For 8 crystals of 5 elements, the density, bulk modulus, Young's modulus and mean nearest-neighbour distance were calculated with PBEsol, using Quantum ESPRESSO 7.5. The table collects the results.

| crystal | structure | density (g/cm³) | bulk modulus (GPa) | Young's modulus (GPa) | mean nearest-neighbour distance (Å) |
|---|---|---|---|---|---|
| KZn2BO3F2 | R32 | 3.2 | 22.7 | 33 | 1.7664 |
| Ba2SrAl3Ge3H3 | R3 | 4.6 | 51.4 | 96 | 2.1378 |
| BaNaSrClO6 | F-43m | 5.1 | 99.4 | 138 | 1.9672 |
| ScZnAlSnN4 | Pm | 5.1 | 156.4 | 163 | 1.9822 |
| BaSrZrTiO6 | F-43m | 5.8 | 173.5 | 251 | 2.1548 |
| AlIn2Si3C3N3 | P31m | 4.9 | 185.4 | 282 | 1.8803 |
| Al2InSi3C3N3 | P31m | 4.1 | 197.9 | 317 | 1.8652 |
| ZrHfTiGeO8 | I-4 | 6.9 | 221.2 | 142 | 1.8673 |

Al2InSi3C3N3 has the highest Young's modulus in the table, 317 GPa, and KZn2BO3F2 has the lowest, at 33 GPa. The Young's modulus and the bulk modulus tend to rise together: a higher Young's modulus usually comes with a higher bulk modulus. Compare BaSrZrTiO6 with ZrHfTiGeO8: a higher Young's modulus for BaSrZrTiO6 (251 GPa against 142 GPa) comes with a lower bulk modulus (173.5 GPa against 221.2 GPa).